## Point defects in crystals that contain oxygen: calculated change in volume per atom and distance to the site's neighbours

The table below lists the change in volume per atom and distance to the site's neighbours of 15 point defects in crystals that contain oxygen, all calculated with r2SCAN in VASP 6.6.1.

| crystal | crystal structure | defect | change in volume (%) | mean distance to neighbours (Å) |
|---|---|---|---|---|
| BaSrHfTiO6 | F-43m | Y-doped, cell of 40 atoms | −1.2 | 2.74 |
| ZrGeO4 | I4_1/a | 10% Si | −0.6 | 1.66 |
| ZrTaPb2O6 | P4/mmm | 4.17% N | −0.1 | 2.01 |
| Na2Ta4O11 | R-3c | Li-doped, cell of 34 atoms | 0.1 | 2.54 |
| GeO2 | P4_2/mnm | B-doped, cell of 24 atoms | 0.2 | 1.98 |
| NiO | rock salt | Zn-doped, cell of 32 atoms | 0.3 | 2.12 |
| MgCuO2 | P2_1/m | 6.25% N | 0.6 | 2.10 |
| RuO2 | P4_2/mnm | F-doped, cell of 24 atoms | 1.0 | 2.09 |
| Ta2NbVO10 | Pm | 10% N | 1.1 | 2.01 |
| MoPO5 | P4/n | 10% N | 2.4 | 1.65 |
| SrCuO2 | P4/mmm | Bi-doped, cell of 32 atoms | 3.8 | 2.18 |
| Al2O3 | R-3c | Ce-doped, cell of 40 atoms | 5.1 | 2.31 |
| SiO2 | P4_12_12 | 12.5% Sb | 6.9 | 1.96 |
| ZnGeO3 | R3c | 25% Bi | 9.0 | 2.31 |
| RbNa2BO3 | Pmmn | 16.7% H | 34.3 | 1.25 |

Comparing the distance to the site's neighbours with the change in volume per atom across the table reveals no clear trend. At 34.3 %, the change in volume per atom of RbNa2BO3 with 16.7% H is largest among these crystals, and at −1.2 %, that of Y-doped BaSrHfTiO6 is smallest.